Here we list 6 crystals that contain sulfur together with their bulk modulus, formation energy and Young's modulus. The values are results of MACE-MPA-0 calculations that we run in MACE.

| crystal | structure | bulk modulus (GPa) | formation energy (eV/atom) | Young's modulus (GPa) |
|---|---|---|---|---|
| MgZn3TeS3 | Amm2 | 56.3 | -0.8442 | 56.0 |
| VCrS4 | P222_1 | 18.2 | -0.4972 | 23.9 |
| Zr3HfS8 | R-3m | 84.2 | -1.3399 | 142.6 |
| Hg8Te3Se2S3 | Pm | 39.5 | -0.1600 | 35.9 |
| Ta5NbFe2S12 | P321 | 110.6 | -1.0065 | 184.3 |
| TaSO | Cmmm | 164.8 | -1.7899 | 196.0 |

At the top of the range for formation energy stands Hg8Te3Se2S3 with -0.1600 eV/atom. At the bottom stands TaSO with -1.7899 eV/atom. The table shows a tendency for Young's modulus to fall where formation energy rises. The tendency does not hold for Hg8Te3Se2S3 and VCrS4. With -0.1600 eV/atom against -0.4972 eV/atom, Hg8Te3Se2S3 has the higher formation energy, yet its Young's modulus (35.9 GPa) is higher than that of VCrS4 (23.9 GPa).